# Computed values of effective hole mass and shear modulus: crystals that contain oxygen

Values of effective hole mass and shear modulus are given for 11 crystals that contain oxygen. All were calculated with HSE06 in the unnamed code.

```
crystal     structure  hole mass (mₑ)  shear modulus (GPa)
SbNO       I2_12_12_1            3.64                 13.7
TiGe3N4O2          P1            3.32                 54.2
CaPbO3            R-3            2.79                 50.4
AsNO       I2_12_12_1            2.28                 32.0
TeSeO6            R-3            2.20                142.2
YTaO4          Cmc2_1            2.06                 75.7
PNO        I2_12_12_1            2.05                 59.0
YScO3          Pmn2_1            2.04                 55.7
GdGaO3            R3c            1.79                 79.4
InMoO4           Cmmm            1.41                 91.7
YGaCO          P6_3mc            0.46                101.0
```

The highest shear modulus in the table belongs to TeSeO6 (142.2 GPa), the lowest shear modulus to SbNO (13.7 GPa). A higher shear modulus mostly goes with a smaller effective hole mass in this set. Against the trend, TeSeO6, although its shear modulus (142.2 GPa) is higher than that of YScO3 (55.7 GPa), has an effective hole mass of 2.20 mₑ, which is larger than the 2.04 mₑ of YScO3.